Calculations with LDA in FLEUR MaX-R8.1 gave the densities of states near the Fermi level shown here. The set covers 14 crystals that contain carbon. Geometry relaxation was done separately, using PBE. The column of mean atomic mass needs no calculation. The formula fixes it.

| crystal | structure | mean atomic mass (u) | DOS within 0.2 eV of the Fermi level (states/eV per atom) |
|---|---|---|---|
| V4CN3 | Pm-3m | 32 | 0.77 |
| MoC2 | P6_222 | 40 | 0.37 |
| ZnAl2GeC | P3m1 | 41 | 0.42 |
| RuBC | P-6m2 | 41 | 0.99 |
| TiMoCN | R3m | 42 | 0.40 |
| ZrZnAgC2 | I-4m2 | 58 | 0.44 |
| TaNb2VC4 | R3m | 58 | 0.41 |
| FeCo2SnC | P4/mmm | 61 | 0.85 |
| TiTaC2 | P4/mmm | 63 | 0.30 |
| TaVSiC | R3m | 68 | 0.90 |
| TiWMoC2 | R3m | 70 | 0.69 |
| TiTaVC | R3m | 73 | 1.04 |
| ZrHf2C3 | P-3m1 | 81 | 0.15 |
| HfC | rock salt | 95 | 0.15 |

Among the 4 crystals that contain vanadium, the mean density of states near the Fermi level is 0.78 states/eV per atom. Among the others it is 0.48 states/eV per atom. Sorting by density of states near the Fermi level does not sort the mean atomic mass in any clear way.